## Log entry: mean nearest-neighbour distance and density of crystals of space group Cmmm

I calculated the mean nearest-neighbour distance and density of 9 crystals of space group Cmmm with MACE-MPA-0 in MACE, and the table below lists the results. Unlike the other columns, the mean atomic mass is not computed but read off the formula.

\begin{tabular}{lrrr}
\hline
crystal & mean nearest-neighbour distance (Å) & mean atomic mass (u) & density (g/cm³) \\
\hline
Mn2AlGa2 & 2.589 & 55 & 6.459 \\
TiVSi2 & 2.527 & 39 & 4.712 \\
ZrTiNi4Si4 & 2.384 & 49 & 6.014 \\
Ba2SrTi3O9 & 2.159 & 43 & 5.610 \\
SrLi2TaNbO7 & 2.056 & 41 & 5.436 \\
NbCrO4 & 2.009 & 35 & 5.096 \\
TiNbO4 & 2.008 & 34 & 4.917 \\
VInO4 & 1.936 & 38 & 5.418 \\
InPO4 & 1.786 & 35 & 5.639 \\
\hline
\end{tabular}

As a rough rule, a larger mean nearest-neighbour distance comes with a higher mean atomic mass in these crystals. TiVSi2 and Ba2SrTi3O9 do not fit the trend: mean nearest-neighbour distance 2.527 Å against 2.159 Å, yet mean atomic mass 39 u against 43 u, so the mean atomic mass of TiVSi2 is lower. The mean nearest-neighbour distance of Mn2AlGa2, 2.589 Å, is the largest mean nearest-neighbour distance here, while that of InPO4, 1.786 Å, is the smallest mean nearest-neighbour distance.